All entries are calculated values: the distance to the site's neighbours and change in volume per atom of 12 point defects in crystals that contain gallium, computed with PBE+D3(BJ) using GPAW 26.7.0.

| crystal | crystal structure | defect | mean distance to neighbours (Å) | change in volume (%) |
|---|---|---|---|---|
| GaSe | P6_3mc | 12.5% Fe | 2.274 | -1.9 |
| Ga4Se3S | Pm | Br-doped, cell of 32 atoms | 2.654 | 0.2 |
| GaInSe2 | R3m | 7.14% Sb | 2.758 | 0.7 |
| GaInTeSe | R3m | 14.3% Pb | 2.974 | 1.9 |
| GaTlSeS | P3m1 | I-doped, cell of 32 atoms | 2.814 | 1.9 |
| Ga4TeSe3 | P3m1 | Br-doped, cell of 48 atoms | 2.693 | 0.4 |
| Ga2TeSe | R3m | Cd-doped, cell of 28 atoms | 2.653 | -0.3 |
| GaIn3Se3S | P3m1 | 8.33% Cd | 2.598 | -0.7 |
| Ga3InTeSe3 | P1 | Ge-doped, cell of 32 atoms | 2.561 | 0.6 |
| Ga2In2TeSe3 | P3m1 | Cl-doped, cell of 32 atoms | 2.718 | 0.3 |
| GaIn3TeSe3 | P3m1 | As-doped, cell of 32 atoms | 2.454 | -1.8 |
| Ga4Te3S | P3m1 | 8.33% As | 2.441 | -1.5 |

Distance to the site's neighbours and change in volume per atom are positively correlated in this set: crystals whose distance to the site's neighbours is larger mostly have a larger change in volume per atom. This does not apply to every pair. Br-doped Ga4Se3S has a larger distance to the site's neighbours than Ge-doped Ga3InTeSe3 (2.654 Å and 2.561 Å) and nevertheless a smaller change in volume per atom (0.2 % and 0.6 %).